# Computed formation energy and mean nearest-neighbour distance of crystals that contain titanium

For 14 crystals that contain titanium, the formation energy and mean nearest-neighbour distance given below were calculated with r2SCAN using the unnamed plane-wave code. The mean atomic mass needs no calculation beyond the formula itself.

| crystal | structure | formation energy (eV/atom) | mean nearest-neighbour distance (Å) | mean atomic mass (u) |
|---|---|---|---|---|
| Ti3NbO8 | Cmmm | −2.9482 | 2.089 | 30.37 |
| Zr2TiSnO8 | Pmma | −3.1053 | 2.033 | 39.75 |
| Ca2Ti2SO5 | Fmm2 | −3.1460 | 1.983 | 28.79 |
| Zr4TiSn3O16 | Pmm2 | −2.9362 | 2.055 | 42.70 |
| BaTiSe3 | cubic perovskite | −1.6701 | 2.736 | 84.42 |
| TiV3S8 | Immm | −1.0138 | 2.291 | 38.10 |
| ZrTiN2 | C2 | −1.8861 | 2.158 | 41.78 |
| TiVS4 | I4_1md | −1.1325 | 2.303 | 37.84 |
| Ti3Cu2Mo | P-3m1 | −0.0912 | 2.664 | 61.11 |
| TiTa2SiC4 | P3m1 | −0.1793 | 1.992 | 60.74 |
| TiTaW2Si4 | Pmm2 | −0.1894 | 2.557 | 88.60 |
| Ti3WSi4 | Pmm2 | −0.3646 | 2.615 | 54.97 |
| Ti3In | Pm-3n | −0.1794 | 2.694 | 64.61 |
| TiTaV2Si4 | Pmm2 | −0.3335 | 2.551 | 55.38 |

The formation energy ranges from −3.1460 eV/atom for Ca2Ti2SO5 to −0.0912 eV/atom for Ti3Cu2Mo. Crystals with a higher formation energy mostly have a higher mean atomic mass as well. TiTaV2Si4 and BaTiSe3 go against this tendency: TiTaV2Si4 has the higher formation energy (−0.3335 eV/atom against −1.6701 eV/atom), yet its mean atomic mass, 55.38 u, is lower than that of BaTiSe3, 84.42 u. TiV3S8 and Zr4TiSn3O16 also do not follow the rule. Judged by formation energy, TiV3S8 ranks above Zr4TiSn3O16 (−1.0138 eV/atom against −2.9362 eV/atom), whereas its mean atomic mass is lower than that of Zr4TiSn3O16, at 38.10 u compared with 42.70 u. Of the crystals listed, 4 contain oxygen. Their mean formation energy is −3.0339 eV/atom, compared with −0.7040 eV/atom for the others.